**Computed longitudinal speed of sound, bulk modulus and formation energy of crystals that contain iodine**

For 9 crystals that contain iodine, the longitudinal speed of sound, bulk modulus and formation energy given here were obtained from calculations with PET-OMAD-S, performed in UPET.

```
crystal    structure  longitudinal speed of sound (km/s)  bulk modulus (GPa)  formation energy (eV/atom)
CsK3I4         Pm-3m                               2.350               11.88                       -1.58
CsRb2I3        P-3m1                               2.248               12.21                       -1.61
K3LiI4         Pm-3m                               2.580               13.56                       -1.46
CsK3I2Cl2     I4/mmm                               2.824               14.80                       -1.75
CsSnI2Cl        Pmmm                               2.407               17.44                       -1.18
RbLi3I4        Pm-3m                               2.811               17.79                       -1.25
Ba4I7Cl           Pm                               2.425               20.73                       -2.03
Ca2SbI          R-3m                               3.406               26.69                       -1.33
Mg4IBr7           Cm                               3.570               28.01                       -1.52
```

No evident connection between the bulk modulus and the formation energy can be discerned in these data.